**Table of minimum direct gap and ionisation energy for films with (100) faces**

The table lists the minimum direct gap and ionisation energy of 7 films with (100) faces, calculated with revTPSS in VASP. Geometries were taken from a prior relaxation with PBE.

| crystal | crystal structure | film | minimum direct gap (eV) | ionisation energy (eV) |
|---|---|---|---|---|
| AlGa2Sb2As(100) | Imm2 | 8.6 Å | 0.550 | 4.727 |
| ZrO2(100) | P4_2/nmc | 12.7 Å | 3.464 | 5.522 |
| Al2SbAs(100) | P-4m2 | 10.6 Å | 1.011 | 4.946 |
| Cd3TeSeS(100) | Imm2 | 8.9 Å | 1.315 | 5.477 |
| Al3As2N(100) | I-4m2 | 7.5 Å | 0.576 | 4.745 |
| ZrTiO4(100) | P2_1 | 9.9 Å | 2.697 | 7.276 |
| GeSe2(100) | Fdd2 | 9.8 Å | 1.294 | 5.537 |

ZrTiO4(100) marks the upper end of the ionisation energy range with 7.276 eV, and AlGa2Sb2As(100) the lower end with 4.727 eV. Where the minimum direct gap is larger, the ionisation energy is usually higher too. Compare ZrO2(100) and ZrTiO4(100): minimum direct gap 3.464 eV and 2.697 eV, ionisation energy 5.522 eV and 7.276 eV. Despite the larger minimum direct gap, ZrO2(100) has the lower ionisation energy. Crystals that contain aluminium, 3 in total, average 4.806 eV in ionisation energy. The remaining crystals average 5.953 eV.